# Crystals that contain sodium compared by minimum direct gaps

Calculations with PBEsol in SIESTA 5.4.2 provide the minimum direct gaps of the 18 crystals that contain sodium shown in the table below. The geometries were not optimised in this step, having previously been relaxed with PBE. The mean atomic mass given in the table is not a result of the calculations but follows directly from the formula.

```
crystal	minimum direct gap (eV)	mean atomic mass (u)
Na3NbO8 (I-42m)	2.65	24
Na2GaCoO4 (P-3m1)	0.89	30
NaNb2HO6 (R3)	2.79	31
NaLiNb2O6 (R32)	2.22	31
NaNbO3 (P4/mbm)	1.76	33
Na5SrCaP3 (I-4m2)	0.80	34
Na2SrSnO4 (P-6m2)	1.07	40
Na2TaNbO6 (C2)	3.86	42
BaNa2Si4 (Ima2)	1.12	42
Na4Zn4AsP3 (P-43m)	0.28	43
NaLaZr2O6 (Imm2)	3.68	44
NaLiTa2O6 (Cmmm)	2.62	49
NaZr2BiO6 (P4mm)	2.66	51
NaSn2BiO6 (P4mm)	1.24	57
NaLaHf2O6 (Amm2)	3.91	61
NaSb (P2_1/c)	0.54	72
Na4Au2SbAs (Amm2)	0.30	85
NaMn2InTe4 (I-42m)	1.51	95
```

Within this set of crystals, the mean atomic mass does not appear to depend on the minimum direct gap in any systematic way. The mean minimum direct gap is 2.45 eV among the 12 crystals that contain oxygen and 0.76 eV among those that do not. The minimum direct gap ranges from 0.28 eV for Na4Zn4AsP3 to 3.91 eV for NaLaHf2O6.